For this table we took 6 point defects in crystals that contain iron and ran LDA (VWN) calculations in FLEUR to get their density of states near the Fermi level and maximum atomic spin moment. All the crystal structures had been relaxed beforehand with PBE, and those were the structures the calculations used.

| crystal | crystal structure | defect | DOS within 0.4 eV of the Fermi level (states/eV per atom) | max. spin moment of an atom (μB) |
|---|---|---|---|---|
| AlFe | CsCl type | Sn-doped, cell of 32 atoms | 1.101 | 0.8 |
| Fe2Ni | I4/mmm | 20% Zn | 0.907 | 2.5 |
| Fe3Co4Ni5 | Pmmm | 20% Ga | 1.010 | 2.7 |
| FeNi3 | I4/mmm | 20% Zn | 1.097 | 2.7 |
| Fe2Co3Ni3 | P-4m2 | 16.7% Pd | 0.964 | 2.8 |
| FePd3 | Cu3Au type | Zn-doped, cell of 32 atoms | 1.035 | 3.3 |

- The densities of states near the Fermi level and maximum atomic spin moments in the table did not line up in any clear way.
- The highest density of states near the Fermi level in the table belonged to Sn-doped AlFe (1.101 states/eV per atom), and the lowest density of states near the Fermi level belonged to Fe2Ni with 20% Zn (0.907 states/eV per atom).
- The density of states near the Fermi level alone did not settle the maximum atomic spin moment. Sn-doped AlFe at 1.101 states/eV per atom and FeNi3 with 20% Zn at 1.097 states/eV per atom were close in density of states near the Fermi level, yet their maximum atomic spin moments were 0.8 μB and 2.7 μB.